# Nitrogen interstitials in crystals that contain nitrogen, maximum gap near the Fermi level and maximum atomic spin moment

The table lists maximum gap near the Fermi level and maximum atomic spin moment for 7 nitrogen interstitials in crystals that contain nitrogen, all computed with LDA in CP2K 2026.2. Relaxation was done separately, with PBE.

| crystal | crystal structure | defect | max. gap near the Fermi level (eV) | max. spin moment of an atom (μB) |
|---|---|---|---|---|
| InAlN2 | P3m1 | N interstitial, cell of 37 atoms | 0.210 | 0.63 |
| Al2Ga3InN6 | Cm | N interstitial, cell of 25 atoms | 0.438 | 0.62 |
| AlGaIn4N6 | Cm | N interstitial, cell of 37 atoms | 0.443 | 0.54 |
| Si5GeN8 | Pm | N interstitial, cell of 43 atoms | 1.784 | 0.47 |
| Ge2SiN4 | Cc | N interstitial, cell of 29 atoms | 0.660 | 0.46 |
| GaN | wurtzite | N interstitial, cell of 37 atoms | 0.783 | 0.42 |
| AlN | I4/mmm | N interstitial, −2% biaxial strain in the (001) plane, cell of 33 atoms | 3.258 | 0.32 |

The maximum gap near the Fermi level ranges from 0.210 eV for the N interstitial in InAlN2 to 3.258 eV for the N interstitial in AlN. A larger maximum gap near the Fermi level usually goes with a smaller maximum atomic spin moment. The N interstitial in Si5GeN8 and the N interstitial in Ge2SiN4 go against this: the N interstitial in Si5GeN8 has the larger maximum gap near the Fermi level (1.784 eV vs 0.660 eV), yet its maximum atomic spin moment is larger (0.47 μB vs 0.46 μB). Mean maximum gap near the Fermi level: 0.364 eV for the 3 crystals that contain indium, 1.621 eV for the others.